The table below lists the work function and density of states near the Fermi level of 11 films with (010) faces, as calculated with r2SCAN in GPAW. The calculations use structures that had previously been relaxed with PBEsol.

| crystal | crystal structure | film | work function (eV) | DOS within 0.2 eV of the Fermi level (states/eV per atom) |
|---|---|---|---|---|
| CsRb3Ba2(010) | – | 13 Å, Ba at the surface | 2.302 | 1.490 |
| WMo3(010) | Immm | 8.9 Å | 4.695 | 0.807 |
| Nb2AsP(010) | Imm2 | 5.1 Å | 4.497 | 0.781 |
| YNi(010) | Pnma | 8.1 Å | 3.438 | 0.691 |
| ZrHfSi2(010) | Pmc2_1 | 10.5 Å | 3.894 | 0.585 |
| NiPdSi2(010) | Pmc2_1 | 5.8 Å | 4.274 | 0.519 |
| TaNbAsP(010) | Imm2 | 6.8 Å | 4.814 | 0.435 |
| PdPtSiGe(010) | P2_1/m | 7.2 Å | 4.770 | 0.414 |
| TaNb2C3(010) | Immm | 4.4 Å | 3.213 | 0.364 |
| HfTa2V2C5(010) | Immm | 4.4 Å | 3.251 | 0.333 |
| Hf2TiMoC4(010) | C2/m | 7.9 Å | 3.535 | 0.311 |

The largest work function is found for TaNbAsP(010) and the smallest for CsRb3Ba2(010). For this set, the work function and the density of states near the Fermi level appear to be unrelated. Averaged over the 3 crystals that contain carbon, the work function is 3.333 eV. For the remaining crystals the mean is 4.085 eV.